Using VASP 6.6.1 and LDA, we determined the mean nearest-neighbour distance, formation energy and density of states near the Fermi level of 9 crystals of space group P-3m1 that contain silicon. The table summarizes these results.

```
crystal   mean nearest-neighbour distance (Å)  formation energy (eV/atom)  DOS within 0.2 eV of the Fermi level (states/eV per atom)
Ir3Si2                                 2.4049                       -0.64                                                      0.204
Ga2PdSi2                               2.4568                       -0.01                                                      0.265
NiPd2Si6                               2.3855                       -0.33                                                      0.325
Co2IrSi6                               2.2824                       -0.58                                                      0.326
Tl2PdSi2                               2.5766                        0.15                                                      0.348
Pt3Si2                                 2.4467                       -0.55                                                      0.370
NiRu2Si6                               2.3704                       -0.39                                                      0.404
Pd3Si2                                 2.4547                       -0.54                                                      0.483
Ta3SiGe2                               2.5466                       -0.01                                                      0.668
```

The formation energy tended to rise with the mean nearest-neighbour distance. The comparison of Ir3Si2 with NiRu2Si6 ran counter to this: a mean nearest-neighbour distance of 2.4049 Å against 2.3704 Å came with a formation energy of -0.64 eV/atom against -0.39 eV/atom, so the formation energy of Ir3Si2 was lower.

Among these crystals, the formation energy was highest for Tl2PdSi2, with 0.15 eV/atom, and lowest for Ir3Si2, with -0.64 eV/atom. A close match in mean nearest-neighbour distance between Ga2PdSi2 (2.4568 Å) and Pt3Si2 (2.4467 Å) was not reflected in the formation energy, which was -0.01 eV/atom and -0.55 eV/atom, respectively.